Below are the mean nearest-neighbour distance and minimum direct gap of 11 crystals that contain oxygen. None of these values is measured: each was calculated with r2SCAN, using VASP.

```
crystal           structure  mean nearest-neighbour distance (Å)  minimum direct gap (eV)
CuBiSeO              P4/nmm                                 2.42                     0.62
Ca5ZnO6                P2/m                                 2.33                     3.97
Ca2ZrSnO6             Fm-3m                                 2.19                     4.53
NaHf2AlO6            P4/mmm                                 2.14                     0.83
NaTaO3     cubic perovskite                                 2.14                     3.54
Mg4ZnHgO6             P-3m1                                 2.13                     1.49
Ca2NbBiO6              I4/m                                 2.11                     2.34
Y2TaN3O                Immm                                 2.06                     0.58
MgGeO2                 Pnma                                 1.90                     1.43
HfSiSn2O8              C2/m                                 1.90                     3.18
Hf2Al2O7               C2/m                                 1.80                     4.23
```

CuBiSeO has the largest mean nearest-neighbour distance in the table, at 2.42 Å, whereas the smallest mean nearest-neighbour distance belongs to Hf2Al2O7, at 1.80 Å. For this set of crystals, the minimum direct gap neither rises nor falls consistently with the mean nearest-neighbour distance. With a mean nearest-neighbour distance of 2.14 Å, NaTaO3 is very close to Mg4ZnHgO6 (2.13 Å), but the minimum direct gap differs markedly between the two (3.54 eV against 1.49 eV).